Below are Young's modulus and volume per atom of 16 crystals of space group C2. The values come from SevenNet-0 calculations run in SevenNet. Unlike the other columns, mean atomic mass is fixed by the formula.

| crystal | Young's modulus (GPa) | volume per atom (Å³) | mean atomic mass (u) |
|---|---|---|---|
| Y2Sc4AlIn3N10 | 211 | 12.3 | 43.5 |
| Y2Sc2AlInN6 | 209 | 12.4 | 41.1 |
| CdSi2GeO7 | 160 | 11.3 | 32.1 |
| LiAlSiGeO6 | 153 | 10.5 | 23.1 |
| CdSi2SnO7 | 149 | 12.4 | 36.3 |
| HfCdSi2O7 | 148 | 12.6 | 41.7 |
| CoRu4Mo3 | 141 | 14.5 | 93.9 |
| CdSi2PbO7 | 118 | 13.1 | 44.3 |
| Mg2Zn3CdO6 | 101 | 13.1 | 37.8 |
| LaYNb2O8 | 101 | 13.6 | 45.1 |
| Al3BiO6 | 86 | 14.2 | 38.6 |
| Fe2TeSO8F2 | 72 | 13.5 | 31.2 |
| Zn5Te2S3 | 48 | 23.7 | 67.8 |
| Mg2Ge2As3P | 44 | 24.7 | 56.2 |
| TaNbAg2O6 | 43 | 16.8 | 58.6 |
| In2Ag2Se3S | 31 | 28.1 | 89.3 |

Crystals with a higher Young's modulus mostly have a smaller volume per atom. Compare CoRu4Mo3 and Fe2TeSO8F2: Young's modulus is 141 GPa and 72 GPa, volume per atom is 14.5 Å³ and 13.5 Å³. So CoRu4Mo3 has the higher Young's modulus but the larger volume per atom. Young's modulus ranges from 31 GPa for In2Ag2Se3S to 211 GPa for Y2Sc4AlIn3N10.

Whether all of these crystals can be made is not settled by calculations of this kind. Some are known only on paper.